For 10 bromine-doped crystals, the density of states near the Fermi level, substitution energy and distance to the site's neighbours were calculated with VASP at the PBEsol level. The results are given in the table.

| crystal | crystal structure | defect | DOS within 0.4 eV of the Fermi level (states/eV per atom) | substitution energy (eV) | mean distance to neighbours (Å) |
|---|---|---|---|---|---|
| OsSe2 | Pa-3 | Br-doped, cell of 24 atoms | 0.106 | 1.1 | 2.5721 |
| Re3MoTe4S4 | R3m | Br-doped, cell of 24 atoms | 0.219 | 1.6 | 2.5053 |
| Zr2As3Se | P4mm | Br-doped, cell of 24 atoms | 0.278 | 0.8 | 2.9013 |
| GeSb2Te2Se2 | R-3m | Br-doped, cell of 28 atoms | 0.376 | -0.4 | 3.1398 |
| PtBiTe | P2_13 | Br-doped, cell of 24 atoms | 0.441 | 0.4 | 2.8411 |
| PtTe | R-3m | Br-doped, +1% biaxial strain in the (0001) plane, cell of 28 atoms | 0.448 | 0.5 | 2.6213 |
| TlMo6Se8 | R-3 | Br-doped, cell of 30 atoms | 0.482 | -0.3 | 2.5493 |
| InMo6Se8 | R-3 | Br-doped, cell of 30 atoms | 0.493 | -0.2 | 2.5502 |
| Zr6FeTe2 | P-62m | Br-doped, cell of 27 atoms | 0.858 | 1.2 | 2.9430 |
| Sc6NiTe2 | P-62m | Br-doped, cell of 27 atoms | 1.066 | 0.8 | 2.9808 |

No systematic dependence of the density of states near the Fermi level on the substitution energy can be discerned from these data. The extremes of the substitution energy are given by Br-doped Re3MoTe4S4 with 1.6 eV at the upper end and by Br-doped GeSb2Te2Se2 with -0.4 eV at the lower end. A mean substitution energy of 0.2 eV is obtained for the 5 crystals that contain selenium, compared with 0.9 eV for the rest.

The energies given are for neutral defects, with atoms taken from or given to the pure elements.